# Table of density of states near the Fermi level, minimum optical phonon frequency, maximum zone-centre phonon frequency without LO shift and volume per atom for crystals that contain titanium

Calculations with optB88-vdW in VASP yield the density of states near the Fermi level, minimum optical phonon frequency, maximum zone-centre phonon frequency without LO shift and volume per atom of the 10 crystals that contain titanium in the table.

| crystal | DOS within 0.2 eV of the Fermi level (states/eV per atom) | min. optical phonon at Γ (cm⁻¹) | max. phonon at Γ, no LO shift (cm⁻¹) | volume per atom (Å³) |
|---|---|---|---|---|
| TiNbMo2 (Heusler) | 1.13 | 175.6 | 261 | 16.3 |
| ZrTiN2 (P4/mmm) | 0.45 | 217.0 | 560 | 11.0 |
| TiCu3 (Cu3Au type) | 1.46 | 118.8 | 222 | 13.5 |
| TiNbAl2 (Heusler) | 1.04 | 141.8 | 290 | 16.5 |
| TiNi3 (Cu3Au type) | 0.62 | 189.2 | 266 | 11.7 |
| Li2TiAl (Heusler) | 0.61 | 228.0 | 457 | 14.7 |
| TiSi (Cmmm) | 0.60 | 99.7 | 349 | 14.7 |
| TiIr3 (Cu3Au type) | 0.73 | 122.2 | 196 | 14.6 |
| TiAl3 (Cu3Au type) | 0.60 | 244.8 | 336 | 15.7 |
| TiAl3 (Cmmm) | 0.56 | 75.0 | 350 | 16.3 |

Crystals with a higher density of states near the Fermi level tend to have a lower maximum zone-centre phonon frequency without LO shift. The tendency does not hold for TiNbMo2 and TiIr3: the density of states near the Fermi level of TiNbMo2 is higher (1.13 states/eV per atom against 0.73 states/eV per atom), but its maximum zone-centre phonon frequency without LO shift, 261 cm⁻¹, is higher than that of TiIr3, 196 cm⁻¹. Nearly equal in density of states near the Fermi level (0.62 states/eV per atom and 0.61 states/eV per atom), TiNi3 and Li2TiAl differ clearly in maximum zone-centre phonon frequency without LO shift (266 cm⁻¹ and 457 cm⁻¹). The maximum zone-centre phonon frequency without LO shift ranges from 196 cm⁻¹ for TiIr3 to 560 cm⁻¹ for ZrTiN2.